### A table of mean nearest-neighbour distance, band gap and density for crystals of space group P-4m2

We calculated the mean nearest-neighbour distance, band gap and density for 13 crystals of space group P-4m2 and collected the results in the table below. The method was PBE+D3(BJ), and the program was VASP. The mean atomic mass depended only on the formula, so it was not part of the calculated results.

<table>
<tr><th>crystal</th><th>mean atomic mass (u)</th><th>mean nearest-neighbour distance (Å)</th><th>band gap (eV)</th><th>density (g/cm³)</th></tr>
<tr><td>HgIBr</td><td>135.8</td><td>2.7538</td><td>0.858</td><td>6.159</td></tr>
<tr><td>ZnHgI4</td><td>128.9</td><td>2.7370</td><td>1.542</td><td>5.665</td></tr>
<tr><td>CdHgI2Br2</td><td>121.1</td><td>2.7422</td><td>1.221</td><td>5.488</td></tr>
<tr><td>HgCdSe2</td><td>117.7</td><td>2.6589</td><td>0.000</td><td>6.711</td></tr>
<tr><td>MgZn2PbTe4</td><td>109.1</td><td>2.7350</td><td>0.769</td><td>5.396</td></tr>
<tr><td>CdHgBr4</td><td>105.4</td><td>2.6490</td><td>1.703</td><td>5.289</td></tr>
<tr><td>MgZn2CdTe4</td><td>97.2</td><td>2.6875</td><td>1.248</td><td>5.223</td></tr>
<tr><td>MgHgBr4</td><td>90.8</td><td>2.5904</td><td>2.002</td><td>4.683</td></tr>
<tr><td>CuIBr</td><td>90.1</td><td>2.4584</td><td>0.000</td><td>5.322</td></tr>
<tr><td>Al2AsP</td><td>40.0</td><td>2.3920</td><td>1.203</td><td>3.093</td></tr>
<tr><td>LiGaS2</td><td>35.2</td><td>2.3461</td><td>1.476</td><td>3.135</td></tr>
<tr><td>AlBP2</td><td>24.9</td><td>2.1042</td><td>0.610</td><td>2.663</td></tr>
<tr><td>AlB3N4</td><td>14.4</td><td>1.6230</td><td>3.299</td><td>3.475</td></tr>
</table>

The largest mean nearest-neighbour distance in the table belonged to HgIBr, with 2.7538 Å, and the smallest to AlB3N4, with 1.6230 Å. As a rule, a larger mean nearest-neighbour distance went along with a higher mean atomic mass in this table. The rule was a tendency, and it had exceptions. The trend did not hold for every pair. CdHgI2Br2 had the larger mean nearest-neighbour distance (2.7422 Å against 2.7370 Å), yet its mean atomic mass (121.1 u) was lower than that of ZnHgI4 (128.9 u).